Using VASP 6.6.1 at the PBE level, we calculated the work function, surface energy, density of states near the Fermi level and maximum atomic spin moment of 11 films with (100) faces. The results are tabulated below.

| crystal | crystal structure | film | work function (eV) | surface energy (J/m²) | DOS within 0.2 eV of the Fermi level (states/eV per atom) | max. spin moment of an atom (μB) |
|---|---|---|---|---|---|---|
| TaVSe4(100) | Cmmm | 8.7 Å | 5.2 | 0.203 | 0.487 | 1.653 |
| BaMnCoAs2(100) | I-4m2 | 6.0 Å | 3.1 | 0.934 | 0.640 | 3.383 |
| PtRuO4(100) | Cmmm | 6.4 Å | 6.3 | 1.126 | 0.606 | 0.623 |
| TaMnSi4(100) | C2/m | 15.6 Å | 4.6 | 1.491 | 0.461 | 1.258 |
| FeNi(100) | C2/m | 16.4 Å | 4.9 | 2.032 | 0.986 | 2.825 |
| MnFeNi2(100) | I-4m2 | 7.1 Å | 4.3 | 2.068 | 0.995 | 3.852 |
| Fe2Ru(100) | Fmmm | 5.7 Å | 4.2 | 2.459 | 1.113 | 2.783 |
| MnMo(100) | Cmmm | 7.8 Å | 3.8 | 2.497 | 1.087 | 3.539 |
| MnFe6(100) | C2/m | 13.3 Å | 4.2 | 2.627 | 1.061 | 2.740 |
| Fe2Co5(100) | C2/m | 7.9 Å | 4.3 | 2.634 | 1.214 | 2.916 |
| FeNiB2(100) | I-4m2 | 5.9 Å | 4.9 | 2.771 | 0.574 | 1.827 |

At 3.852 μB, the maximum atomic spin moment of MnFeNi2(100) is the largest in the set. At the other end, PtRuO4(100) has a maximum atomic spin moment of 0.623 μB. There is a broad tendency for a larger maximum atomic spin moment to go with a smaller work function. Compare FeNi(100) with MnFe6(100): the former has the larger maximum atomic spin moment, at 2.825 μB against 2.740 μB, but its work function of 4.9 eV is larger than the 4.2 eV of MnFe6(100).